With the unnamed code, the change in volume per atom and distance to the site's neighbours were computed at the PBEsol level for 8 indium-doped crystals, which are collected in the following table.

```
crystal    crystal structure                                                               defect  change in volume (%)  mean distance to neighbours (Å)
Sr3Ti2O7              I4/mmm                                           In-doped, cell of 48 atoms                   2.2                           2.0924
MgTi2O5                 Cmcm                                           In-doped, cell of 48 atoms                   1.6                           2.1404
Ti2MnCdO6                 Pc                                           In-doped, cell of 40 atoms                  −0.7                           2.3466
Cu2HgGeS4              I-42m  In-doped, +1.5% biaxial strain in the (001) plane, cell of 32 atoms                   0.4                           2.5357
SiGe7                   P3m1                                           In-doped, cell of 72 atoms                   0.6                           2.5421
TiSi2                   Fddd                                           In-doped, cell of 36 atoms                   2.1                           2.7440
Pt2SiGe                   Pm                                           In-doped, cell of 32 atoms                   1.0                           2.7586
Mg5ZnSe6              P4/mmm                                           In-doped, cell of 48 atoms                   1.3                           2.8074
```

No clear relation between the change in volume per atom and the distance to the site's neighbours is seen in this table. At the upper end of the range of distance to the site's neighbours lies In-doped Mg5ZnSe6 with 2.8074 Å. At the lower end lies In-doped Sr3Ti2O7 with 2.0924 Å.